### Calculated density, band gap and lattice parameter a of crystals of space group I-4m2

The table below lists 10 crystals of space group I-4m2 with their density, band gap and lattice parameter a, all calculated with r2SCAN+D4 in the unnamed plane-wave code.

```
crystal	density (g/cm³)	band gap (eV)	a (Å)
Mg2Cd3Te5	4.97	1.855	4.60
In3Sb2As	5.63	0.000	4.52
Al2In3Sb5	5.16	0.766	4.52
Hg5TeSe4	7.92	0.000	4.43
Mg2Cd3Se5	4.72	1.829	4.28
In2CuAsSe2	5.69	0.000	4.19
Al2In3As5	4.97	0.913	4.18
Al2In3P5	3.94	1.661	4.04
Mg2Zn3SeS4	3.55	3.009	3.90
Al2In3N5	5.89	0.872	3.34
```

Of all the crystals listed, Hg5TeSe4 has the highest density at 7.92 g/cm³, while Mg2Zn3SeS4 has the lowest at 3.55 g/cm³. There is a tendency for a larger band gap to come with a lower density, with some exceptions. For Mg2Cd3Te5 against Al2In3P5 it works the other way: the larger band gap belongs to Mg2Cd3Te5 (1.855 eV against 1.661 eV), but the density of Mg2Cd3Te5 is higher (4.97 g/cm³ against 3.94 g/cm³). We see this again when comparing Al2In3N5 with In3Sb2As. The band gap is 0.872 eV for Al2In3N5 and 0.000 eV for In3Sb2As, and the density is 5.89 g/cm³ and 5.63 g/cm³ respectively, so Al2In3N5 combines the larger band gap with the higher density of the two. The 3 crystals that contain magnesium have a mean density of 4.41 g/cm³, compared with 5.60 g/cm³ for the others.